# Gold-doped crystals: change in volume per atom and distance to the site's neighbours

For 10 gold-doped crystals, I calculated change in volume per atom and distance to the site's neighbours with MACE-MPA-0 in MACE, and the table collects them.

| crystal | crystal structure | defect | change in volume (%) | mean distance to neighbours (Å) |
|---|---|---|---|---|
| LiHg | CsCl type | Au-doped, cell of 32 atoms | -1.075 | 2.786 |
| ZnHgSe2 | R3m | Au-doped, cell of 28 atoms | -0.887 | 2.615 |
| Sr2PdO3 | Immm | Au-doped, cell of 30 atoms | 0.704 | 2.074 |
| Zr2Rh | I4/mcm | Au-doped, cell of 24 atoms | 0.938 | 2.874 |
| TaAlNiAg | F-43m | Au-doped, cell of 32 atoms | 1.556 | 2.805 |
| Ge3N4 | P6_3/m | Au-doped, cell of 42 atoms | 1.879 | 2.039 |
| FeNi3 | Cu3Au type | Au-doped, cell of 32 atoms | 1.893 | 2.593 |
| FeCo2Ge | Heusler | Au-doped, cell of 32 atoms | 2.371 | 2.625 |
| Ga5Ni | I4/mcm | Au-doped, cell of 24 atoms | 4.217 | 2.751 |
| Mg2Sn3O8 | P6_3mc | Au-doped, cell of 26 atoms | 4.225 | 2.319 |

The largest change in volume per atom in the table belongs to Au-doped Mg2Sn3O8 at 4.225 %, and the smallest to Au-doped LiHg at -1.075 %. In this table, change in volume per atom and distance to the site's neighbours don't appear to be related in any clear way. Au-doped Ge3N4 and Au-doped FeNi3 have nearly the same change in volume per atom (1.879 % and 1.893 %), yet their distance to the site's neighbours differs clearly, 2.039 Å against 2.593 Å.